Table of density of states near the Fermi level and work function for films with (001) faces

Each row of the table is one of 7 films with (001) faces, with its density of states near the Fermi level and work function as obtained from PBEsol calculations in Quantum ESPRESSO. The crystal structures used here were relaxed beforehand with LDA.

| crystal | crystal structure | film | DOS within 0.2 eV of the Fermi level (states/eV per atom) | work function (eV) |
|---|---|---|---|---|
| Pt(001) | fcc | 3.9 Å | 1.766 | 5.869 |
| W(001) | – | 14 Å, W at the surface | 0.717 | 4.230 |
| VO2(001) | P4_2/mnm | 6.8 Å | 0.654 | 4.373 |
| BaSrIrO4(001) | – | 13 Å, Sr at the surface | 0.542 | 2.831 |
| RhSn(001) | P2_13 | 10.2 Å | 0.523 | 4.461 |
| Ba2IrO4(001) | – | 13 Å, Ba at the surface | 0.493 | 2.065 |
| Ag(001) | fcc | 4.0 Å | 0.314 | 4.600 |

For these crystals, the density of states near the Fermi level does not follow the work function in any clear way. The work function ranges from 2.065 eV for Ba2IrO4(001) to 5.869 eV for Pt(001). If only the 3 crystals that contain oxygen are considered, the mean work function is 3.090 eV. The remaining crystals give a mean of 4.790 eV.